# Change in volume per atom and distance to the site's neighbours of point defects in crystals that contain carbon

All 7 point defects in crystals that contain carbon in the table were run with r2SCAN in VASP, and the columns give change in volume per atom and distance to the site's neighbours.

| crystal | crystal structure | defect | change in volume (%) | mean distance to neighbours (Å) |
|---|---|---|---|---|
| Si4SnC5 | I-4m2 | 20% B | 3.476 | 2.14 |
| Si5Ge2C3 | Cm | 16.7% B | 2.635 | 2.02 |
| Si5Ge3Sn3C5 | Pm | 10% B | 0.587 | 1.92 |
| TiTaCN | R3m | 14.3% O | 0.401 | 2.29 |
| TaNbC2 | P-3m1 | 6.25% O | -0.149 | 2.21 |
| Zr2Hf2WC5 | R-3m | 6.67% N | -0.455 | 2.32 |
| Si6Ge5C | Cm | 20% P | -3.207 | 2.30 |

In general, a larger change in volume per atom goes with a smaller distance to the site's neighbours in this table. Si4SnC5 with 20% B goes against this: its change in volume per atom is larger than that of Si5Ge3Sn3C5 with 10% B (3.476 % against 0.587 %), yet its distance to the site's neighbours is larger, 2.14 Å against 1.92 Å. The largest change in volume per atom in the table belongs to Si4SnC5 with 20% B at 3.476 %, and the smallest to Si6Ge5C with 20% P at -3.207 %.